Crystals of space group Pm: density and formation energy

Listed here are 11 crystals of space group Pm with their density and formation energy, as calculated with MACE-MPA-0 in MACE.

```
crystal       density (g/cm³)  formation energy (eV/atom)
Al4SbAs2P                3.56                      -0.412
Al3CoNiCu                5.96                      -0.496
NiPd2PtSi4               8.44                      -0.560
Hf4PtSi3                11.69                      -0.885
MgZnGa2In2O8             5.73                      -1.976
Si4Ge3Sn4C5              5.20                       0.418
Ta2Nb2AsP3               9.30                      -0.836
HfTaN                   14.31                      -1.098
Al2In2As3P               4.37                      -0.366
Ge3P2N2                  4.42                       0.138
GaInSbP                  4.99                      -0.166
```

On the whole, the density is lower where the formation energy is higher. The tendency does not hold for Si4Ge3Sn4C5 and Al4SbAs2P: with 0.418 eV/atom the formation energy of Si4Ge3Sn4C5 is higher than the -0.412 eV/atom of Al4SbAs2P, while the density of Si4Ge3Sn4C5, 5.20 g/cm³, is higher than that of Al4SbAs2P, 3.56 g/cm³. The 3 crystals that contain aluminium have a mean density of 4.63 g/cm³. The others average 8.01 g/cm³.